Comparing densities of states near the Fermi level across crystals that contain tantalum

Here we look at 8 crystals that contain tantalum. Their densities of states near the Fermi level were calculated with WC, using FLEUR, and are given in the table. The structures we used were relaxed beforehand with a different method, r2SCAN. The mean atomic mass column is simply worked out from each formula.

```
crystal	DOS within 0.2 eV of the Fermi level (states/eV per atom)	mean atomic mass (u)
Ti2TaRu4W (P4/mmm)	1.230	108.1
Ta3Si2Ge4 (C2)	0.387	98.8
TaN (wurtzite)	0.215	97.5
LuTaN2 (P6_3/mmc)	0.019	96.0
Ta3Si4Ge2 (Fmm2)	0.271	88.9
Ti3TaGe2 (I4mm)	0.761	78.3
TaAlCo6 (P-6m2)	1.325	70.2
Ti2TaSi2 (P4/mbm)	0.451	66.6
```

Comparing the density of states near the Fermi level with the mean atomic mass does not show a clear pattern for these crystals. The highest density of states near the Fermi level we found belongs to TaAlCo6, at 1.325 states/eV per atom. The lowest belongs to LuTaN2, at 0.019 states/eV per atom.